Calculated mean nearest-neighbour distance, maximum zone-centre phonon frequency without LO shift and formation energy of crystals that contain silicon

The table lists the mean nearest-neighbour distance, maximum zone-centre phonon frequency without LO shift and formation energy of 15 crystals that contain silicon. We calculate all values with PET-OMat-S in UPET.

| crystal | structure | mean nearest-neighbour distance (Å) | max. phonon at Γ, no LO shift (cm⁻¹) | formation energy (eV/atom) |
|---|---|---|---|---|
| NaSi5 | P-42_1m | 2.4248 | 506.1 | 0.16 |
| Ru6MoSi6 | P6/mmm | 2.4275 | 495.2 | -0.23 |
| Y2Fe3Ru3Si4 | P2/m | 2.4851 | 448.1 | -0.61 |
| NiMoSi2 | P2_1 | 2.3850 | 423.2 | -0.35 |
| Ta3Mo5Si8 | Pmm2 | 2.5421 | 415.3 | -0.27 |
| TiNbSi4 | F222 | 2.5511 | 415.2 | -0.55 |
| MnPtSiGe | P2_1 | 2.3878 | 394.9 | -0.30 |
| TiNbSi2 | Immm | 2.5907 | 386.4 | -0.45 |
| CoNi4Si10 | I4/m | 2.3288 | 379.1 | -0.39 |
| Ru4SiPb3 | R3 | 2.5262 | 369.2 | 0.36 |
| Pt2SiGe | Pmc2_1 | 2.4546 | 368.8 | -0.55 |
| PdPtSiGe | P2_1 | 2.4907 | 347.4 | -0.41 |
| Li2MgSiGe2 | R3m | 2.5554 | 342.7 | -0.15 |
| SiSn11 | Cm | 2.7962 | 289.9 | 0.04 |
| Mg2Si | antifluorite | 2.7567 | 276.5 | -0.15 |

In this set, the mean nearest-neighbour distance does not follow the formation energy in any evident way. The table spans formation energy values between -0.61 eV/atom, for Y2Fe3Ru3Si4, and 0.36 eV/atom, for Ru4SiPb3. Calculations of this kind leave open whether each of these crystals can be synthesised. Some of them exist only as computed structures.